**Crystals of space group Pmn2_1: calculated density and bulk modulus**

This table collects calculated density and bulk modulus for 12 crystals of space group Pmn2_1, obtained with PET-OMat-S in UPET.

```
crystal     density (g/cm³)  bulk modulus (GPa)
TiMnSi2                4.98               148.2
HfIrSi2               11.58               174.7
ScVSi2                 4.08               128.8
Ga2CoCu                8.28               116.8
NiRuGe2                8.76               156.3
PdPtSiGe              10.44               141.9
Zn3TeN4                6.06               130.6
Pd2GePb               10.60                93.4
GaInN2                 6.40               137.9
NbPd2MoSi2             8.51               193.8
HfMnSi2                8.37               148.1
GaAlN2                 4.63               180.1
```

Of all entries, NbPd2MoSi2 has the highest bulk modulus (193.8 GPa) and Pd2GePb the lowest bulk modulus (93.4 GPa). No clear trend links the bulk modulus to the density here. Although TiMnSi2 and HfMnSi2 are close in bulk modulus (148.2 GPa against 148.1 GPa), their densities are 4.98 g/cm³ and 8.37 g/cm³.